All values in the table were calculated with PET-OMat-S using UPET. They cover the bulk modulus, formation energy and minimum optical phonon frequency of 10 crystals of three elements.

| crystal | structure | bulk modulus (GPa) | formation energy (eV/atom) | min. optical phonon at Γ (cm⁻¹) |
|---|---|---|---|---|
| Ti3NbN4 | I4/mmm | 276 | −1.56 | 65.82 |
| SiSnC | Cm | 102 | 0.52 | 87.22 |
| NbW2Si6 | C2/m | 198 | −0.37 | 124.03 |
| Si5PbN8 | R-3m | 224 | −0.41 | 126.85 |
| Ga2CS | P3m1 | 76 | −0.05 | 98.71 |
| Ga2CoCu | Heusler | 134 | −0.10 | 121.41 |
| Fe2CoCu | P2/m | 153 | 0.11 | 118.78 |
| ScIn3C3 | P-6m2 | 80 | 0.93 | 45.41 |
| Sc7AlN8 | P2/m | 197 | −1.84 | 142.53 |
| Ti2VC3 | Immm | 265 | −0.75 | 220.62 |

The highest formation energy belongs to ScIn3C3 and the lowest formation energy to Sc7AlN8. Where the formation energy is higher, the bulk modulus is usually lower. The trend does not hold for SiSnC compared with Ga2CS. With a formation energy of 0.52 eV/atom against −0.05 eV/atom, SiSnC still has the higher bulk modulus, 102 GPa against 76 GPa. The mean formation energy is −1.27 eV/atom for the 3 crystals that contain nitrogen and 0.04 eV/atom for all others.